Below are 10 crystals that contain arsenic with their band gaps, calculated with AM05 using Elk. The structures come from an earlier relaxation with PBEsol. Unlike the other columns, the mean atomic mass needs no calculation. The formula gives it.

| crystal | structure | band gap (eV) | mean atomic mass (u) |
|---|---|---|---|
| AlInAs2 | P-4m2 | 0.696 | 73 |
| AlGaAsP | Pmm2 | 1.202 | 51 |
| TaSiAs | P4/nmm | 0.000 | 95 |
| AlGa2AsP2 | P3m1 | 1.472 | 51 |
| Al2In4As3P3 | Pmm2 | 0.697 | 69 |
| ScTaIn2As2 | F222 | 0.000 | 101 |
| AlGa2Sb2As | P3m1 | 0.222 | 81 |
| SrCaAsI | Pmm2 | 0.735 | 82 |
| Al2GaAs3 | I-4m2 | 1.234 | 58 |
| MoSiAs | P4/nmm | 0.000 | 66 |

The mean atomic mass mostly goes down as the band gap goes up. The tendency does not hold for SrCaAsI and MoSiAs. With 0.735 eV, SrCaAsI has a larger band gap than MoSiAs (0.000 eV), while its mean atomic mass, 82 u, is higher than that of MoSiAs (66 u). In the table, 6 crystals contain aluminium. Their mean band gap is 0.920 eV, compared with 0.184 eV for the rest.

As a rule, AM05 underestimates band gaps relative to measurement.